Table of elastic constant C12 and elastic constant C11 for crystals of three elements

This entry records elastic constant C12 and elastic constant C11 of 9 crystals of three elements. The values were calculated with SevenNet-l3i5+D3(BJ), using SevenNet.

```
crystal	structure	C12 (GPa)	C11 (GPa)
MgSiO3	R3c	167	433.6
Sc4GaN5	R-3m	137	379.8
AlInO3	R3m	155	286.4
Sc3SbO6	R3	119	216.0
GdScF6	P-3m1	71	154.0
MgCdS2	I-42d	52	68.1
CaIn2Te4	I-4	18	49.5
CdPb2I6	P3m1	13	25.5
CSO	R3m	1	7.1
```

A tendency showed between elastic constant C11 and elastic constant C12: the two mostly rose together. Sc4GaN5 and AlInO3 did not fit the tendency. Sc4GaN5 had the higher elastic constant C11, 379.8 GPa against 286.4 GPa, and still the lower elastic constant C12, 137 GPa against 155 GPa. The elastic constant C12 ranged from 1 GPa for CSO to 167 GPa for MgSiO3.